## Formation energies of crystals that contain palladium

We calculated the formation energies of 15 crystals that contain palladium with PBE, using GPAW, and collected the results in the table below. The mean atomic mass is set by the formula alone, not by the calculations.

```
crystal       structure  formation energy (eV/atom)  mean atomic mass (u)
InAgPdRe          F-43m                      0.5196                128.83
NiAu2Pd          P4/mmm                      0.0264                139.76
AuPd2Pt12          C2/m                      0.0003                183.38
Pd5Pt              Pmmm                     −0.0076                121.20
AuPdSi2            Cmcm                     −0.0678                 89.89
Cd3Pd        Cu3Au type                     −0.2137                110.91
Ni3PdGe4             Pm                     −0.3312                 71.63
PdPt3Bi3Sb5          P1                     −0.3460                160.62
PdSbS             P2_13                     −0.3954                 86.75
Pd3PtSi4           P4mm                     −0.5036                 78.34
Pd3PtSi3Ge           Pm                     −0.5320                 83.90
LiMg2In2Pd3       P-4m2                     −0.5900                 75.56
Ni3Pd2PtSi3        Amm2                     −0.6147                 74.25
ScPd3        Cu3Au type                     −0.8444                 91.05
AlPd              P2_13                     −0.8941                 66.70
```

On the whole, the formation energy and the mean atomic mass rise together, though not in every case. Ni3PdGe4 and ScPd3 are an exception. Ni3PdGe4 has a higher formation energy than ScPd3 (−0.3312 eV/atom and −0.8444 eV/atom), but a lower mean atomic mass (71.63 u and 91.05 u). The mean formation energy is −0.0137 eV/atom among the 3 crystals that contain gold and −0.3961 eV/atom among the others. The formation energy is highest for InAgPdRe (0.5196 eV/atom) and lowest for AlPd (−0.8941 eV/atom).